The table lists the volume per atom, density, band gap and formation energy of 16 crystals that contain tin, calculated with r2SCAN+rVV10 in the unnamed plane-wave code.

```
crystal              volume per atom (Å³)  density (g/cm³)  band gap (eV)  formation energy (eV/atom)
TaSnTe4 (P2/m)                       30.8             7.28           0.00                       −0.27
BaSrZrSnO6 (F-43m)                   14.0             6.29           5.14                       −3.11
CdSnS2 (P-6m2)                       30.9             3.97           0.00                       −0.41
Lu2Sn2O7 (Fd-3m)                     12.3             8.57           3.47                       −2.87
CaSn2PbO6 (P4/mmm)                   13.1             7.34           2.55                       −2.01
InPd4Sn2Sb (I4/mmm)                  20.4             9.18           0.00                       −0.25
Ni4Sn2BiSb (I4/mmm)                  18.0             9.25           0.00                        0.15
AlSnTe3 (P-31m)                      32.3             5.44           0.78                       −0.28
Sn4Se3S5 (Cm)                        24.4             4.95           1.23                       −0.53
CdSnTe2 (P4mm)                       32.8             6.16           0.00                       −0.07
HfZn2SnO6 (R3)                       11.4             7.66           3.07                       −2.31
Si2Sn (P3m1)                         24.6             3.94           0.35                        0.16
ZrTiSnSe6 (Cm)                       25.0             5.40           0.24                       −1.07
Ca2SnO4 (Pbam)                       12.9             4.84           3.51                       −2.80
Ti2ZnSn (Pmmm)                       16.9             6.85           0.00                       −0.30
NiIrSn4 (P4/mmm)                     20.5             9.81           0.00                       −0.25
```

- Crystals with a larger band gap mostly have a lower formation energy.
- One exception: Si2Sn has a larger band gap than TaSnTe4 (0.35 eV against 0.00 eV), while its formation energy is higher (0.16 eV/atom against −0.27 eV/atom).
- The 5 crystals that contain oxygen have a mean band gap of 3.55 eV, the others one of 0.24 eV.